Listed here are 10 point defects in crystals that contain indium together with their maximum gap near the Fermi level and maximum atomic spin moment, which were obtained from HSE06 calculations in VASP 6.6.1. For every crystal, the structure entering these calculations had first been relaxed with r2SCAN.

| crystal | crystal structure | defect | max. gap near the Fermi level (eV) | max. spin moment of an atom (μB) |
|---|---|---|---|---|
| GaInAs2 | R3m | As-on-In antisite, cell of 28 atoms | 0.3 | 0.00 |
| In2S3 | R-3c | As-doped, cell of 30 atoms | 0.6 | 0.33 |
| InCuSe2 | I-42d | Fe-doped, cell of 32 atoms | 0.9 | 3.81 |
| AlInAsP | P3m1 | Sn-doped, cell of 36 atoms | 1.2 | 0.19 |
| InP | zinc blende | Fe-doped, cell of 32 atoms | 1.2 | 3.77 |
| AlGaIn2N4 | I-4 | 12.5% Cd | 1.3 | 0.18 |
| Sc5InN6 | P-3m1 | Sc vacancy (site 3 of 3), cell of 47 atoms | 1.4 | 0.15 |
| Ga3InCu4O8 | P2/m | Cu vacancy (site 1 of 2), cell of 31 atoms | 1.5 | 0.27 |
| In2O3 | R-3c | 25% Li | 2.3 | 0.44 |
| GaInF6 | R-3 | Cd-doped, cell of 32 atoms | 5.8 | 0.15 |

Here the maximum gap near the Fermi level and the maximum atomic spin moment appear to be largely unrelated. The 4 crystals that contain gallium have a mean maximum atomic spin moment of 0.15 μB, compared with 1.45 μB for the rest. Across the table, the maximum atomic spin moment ranges from 0.00 μB for the As-on-In antisite in GaInAs2 to 3.81 μB for Fe-doped InCuSe2.